Calculated values of the lattice parameter a and minimum direct gap are given below for 7 crystals of space group P4/nmm that contain sulfur. They were obtained with LDA, using SIESTA 5.4.2. The mean atomic mass is included for comparison. It is obtained from the formula rather than from the calculations.

| crystal | mean atomic mass (u) | a (Å) | minimum direct gap (eV) |
|---|---|---|---|
| Pb2SeS | 131.4 | 4.23 | 0.199 |
| ZrSO | 46.4 | 3.55 | 0.531 |
| Bi2S2O | 99.6 | 3.94 | 0.836 |
| RbNaS | 46.8 | 4.57 | 2.457 |
| RbLiS | 41.5 | 4.31 | 3.063 |
| NaLiS | 20.7 | 3.95 | 3.228 |
| KLiS | 26.0 | 4.21 | 3.344 |

A tendency is seen for the minimum direct gap to decrease as the mean atomic mass increases: crystals with a higher mean atomic mass mostly show a smaller minimum direct gap. The tendency does not hold for Bi2S2O and ZrSO. Here Bi2S2O has the higher mean atomic mass (99.6 u, against 46.4 u for ZrSO), but its minimum direct gap, 0.836 eV, is larger than the 0.531 eV found for ZrSO.